Calculated Debye temperature, volume per atom and Young's modulus of crystals of space group Pmm2 that contain sulfur

For 10 crystals of space group Pmm2 that contain sulfur, the table gives the Debye temperature, volume per atom and Young's modulus. These are calculated values, obtained with PBEsol in VASP.

```json
[
  {"crystal": "ScCuTeS", "elastic Debye temperature (K)": 317, "volume per atom (Å³)": 20.66, "Young's modulus (GPa)": 93},
  {"crystal": "GaCuSeS", "elastic Debye temperature (K)": 312, "volume per atom (Å³)": 19.83, "Young's modulus (GPa)": 87},
  {"crystal": "Zn4TeSeS2", "elastic Debye temperature (K)": 288, "volume per atom (Å³)": 22.04, "Young's modulus (GPa)": 77},
  {"crystal": "YAgTeS", "elastic Debye temperature (K)": 252, "volume per atom (Å³)": 24.53, "Young's modulus (GPa)": 74},
  {"crystal": "InCuSeS", "elastic Debye temperature (K)": 251, "volume per atom (Å³)": 22.40, "Young's modulus (GPa)": 65},
  {"crystal": "Mg3CdTeSeS2", "elastic Debye temperature (K)": 231, "volume per atom (Å³)": 26.35, "Young's modulus (GPa)": 41},
  {"crystal": "ScAuTeS", "elastic Debye temperature (K)": 228, "volume per atom (Å³)": 22.17, "Young's modulus (GPa)": 70},
  {"crystal": "TlCuSeS", "elastic Debye temperature (K)": 200, "volume per atom (Å³)": 23.46, "Young's modulus (GPa)": 53},
  {"crystal": "Mg2ZnHgTe3S", "elastic Debye temperature (K)": 187, "volume per atom (Å³)": 29.31, "Young's modulus (GPa)": 41},
  {"crystal": "Hg4SeS3", "elastic Debye temperature (K)": 158, "volume per atom (Å³)": 26.36, "Young's modulus (GPa)": 42}
]
```

If we compare two crystals, the one with the higher Young's modulus will in most cases have the smaller volume per atom. One exception: YAgTeS has a higher Young's modulus than InCuSeS (74 GPa against 65 GPa), while its volume per atom is larger (24.53 Å³ against 22.40 Å³). The volume per atom is largest for Mg2ZnHgTe3S, at 29.31 Å³, and smallest for GaCuSeS, at 19.83 Å³.